## Calculated maximum atomic spin moments across crystals that contain cadmium

Below are calculated maximum atomic spin moments for 7 crystals that contain cadmium. The calculations used r2SCAN and ran in VASP. The atom positions and cell shapes come from an earlier relaxation with PBE+U. No calculation went into the mean atomic mass. The formula determines it.

\begin{tabular}{lrr}
\hline
crystal & mean atomic mass (u) & max. spin moment of an atom (μB) \\
\hline
Li2V2CdO7 (I4/mmm) & 28 & 0.00 \\
LiMnCdF6 (C2/c) & 32 & 3.75 \\
V2CdCoO7 (Ima2) & 35 & 2.70 \\
VCd2PO7 (P2\_1) & 38 & 0.00 \\
Cd2FeGe2O7 (P-42\_1m) & 45 & 3.79 \\
InCd2FeO5 (P6\_3/mmc) & 53 & 4.13 \\
V2CdPb2O8 (P2\_1/m) & 58 & 0.00 \\
\hline
\end{tabular}

LiMnCdF6 and Cd2FeGe2O7 nearly match in maximum atomic spin moment (3.75 μB and 3.79 μB). Their mean atomic mass values, 32 u and 45 u, are far apart. There is no obvious pattern between the maximum atomic spin moment and the mean atomic mass in these data. The 4 crystals that contain vanadium have a mean maximum atomic spin moment of 0.68 μB. The others average 3.89 μB. Not every crystal here may be possible to make. Calculations of this kind cannot settle that, and some of these crystals exist only on paper.